Calculated ionisation energy, electron affinity and minimum direct gap of sheets that contain sulfur

For 7 sheets that contain sulfur, the table gives the ionisation energy, electron affinity and minimum direct gap. These are calculated values, obtained with rVV10 in VASP 6.6.1. We did not relax the structures with the same method: that step had already been done with PBE+D3(BJ).

```
crystal           form  ionisation energy (eV)  electron affinity (eV)  minimum direct gap (eV)
MoS2          3 layers                   5.412                     4.4                    1.742
GaInSeS   single layer                   5.933                     4.7                    1.224
Hf2SeS3       2 layers                   6.044                     5.3                    0.812
Hf3SeS5       2 layers                   6.127                     5.3                    1.042
Sn3Se2S4  single layer                   6.220                     5.3                    0.893
TiS2          2 layers                   6.589                     6.2                    0.904
SiSn3S8       2 layers                   6.644                     5.5                    1.172
```

Of all the crystals in the table, TiS2 has the largest electron affinity, 6.2 eV, and MoS2 the smallest, 4.4 eV. On the whole, the ionisation energy is higher where the electron affinity is larger, although this is a tendency and not a strict rule. TiS2 and SiSn3S8 go against the tendency. Although the electron affinity of TiS2 is larger (6.2 eV versus 5.5 eV), its ionisation energy is lower than that of SiSn3S8 (6.589 eV versus 6.644 eV).